For 12 crystals of space group P6_3cm, the table reports band gap on the k-point mesh, lattice parameter a and formation energy as obtained from calculations with PBE+U. These calculations were carried out in VASP. Gaps under 0.1 eV are given as zero. The mean atomic mass is not a calculated result. It follows directly from the chemical formula.

```
crystal     mean atomic mass (u)  gap on the k-point mesh (eV)  a (Å)  formation energy (eV/atom)
Na2Li6MnO6                 15.90                          1.08   5.96                      −1.922
Mn3Cr2InO9                 35.17                          0.00   5.83                      −2.054
La2YCr3O9                  44.45                          1.08   6.30                      −2.979
ErMnO3                     54.04                          1.25   6.16                      −3.089
HoMnO3                     53.57                          0.00   6.19                      −3.078
La2LuCr3O9                 50.18                          1.26   6.27                      −2.997
Na2Li6CrO6                 15.71                          2.44   6.01                      −2.021
CrCu8O6                    43.76                          0.00   6.16                      −0.687
LuSc2Mn3O9                 38.25                          1.32   5.96                      −3.032
Cs2Rb6VO6                  61.70                          0.00   7.30                      −1.615
Gd2InRu                   132.60                          0.00   8.37                      −0.320
Na3Li5CrO6                 16.78                          2.22   5.76                      −1.951
```

At 8.37 Å, the lattice parameter a of Gd2InRu is the largest in the set. At 5.76 Å, that of Na3Li5CrO6 is the smallest. Where the lattice parameter a is larger, the mean atomic mass is usually higher as well.

A counterexample is found in La2YCr3O9 and ErMnO3. With 6.30 Å against 6.16 Å, La2YCr3O9 has the larger lattice parameter a. With 44.45 u against 54.04 u, its mean atomic mass is still lower than that of ErMnO3. The tendency also fails for Na2Li6CrO6 and Mn3Cr2InO9. Of the two, Na2Li6CrO6 has the larger lattice parameter a, at 6.01 Å, while Mn3Cr2InO9 has 5.83 Å. The mean atomic mass of Na2Li6CrO6, at 15.71 u, is lower than that of Mn3Cr2InO9, at 35.17 u.